Band gap on the k-point mesh and net spin moment per atom across crystals of four elements

This table gives calculated band gap on the k-point mesh and net spin moment per atom for 6 crystals of four elements. The calculations used PBE+U and were run in VASP. Gaps under 0.1 eV are given as zero. Unlike the other columns, the mean atomic mass needs no calculation. The formula gives it.

| crystal | structure | gap on the k-point mesh (eV) | net moment per atom (μB) | mean atomic mass (u) |
|---|---|---|---|---|
| Rb2VAuF8 | Immm | 1.26 | 0.17 | 47.57 |
| In2FeNiO6 | C2/c | 0.00 | 0.60 | 44.02 |
| Rb2KNi2O4 | Cmcm | 1.49 | 0.00 | 43.49 |
| NaV2SbO6 | P4mm | 2.21 | 0.00 | 34.26 |
| Ba2GdB16C2 | P4/mmm | 0.00 | 0.35 | 29.95 |
| LiNi2O2F | P4/nmm | 3.52 | 0.00 | 29.22 |

Crystals with a larger net spin moment per atom tend to have a smaller band gap on the k-point mesh. Keep in mind that some of these crystals have only been described on paper. The calculations do not tell us whether all of them can be made.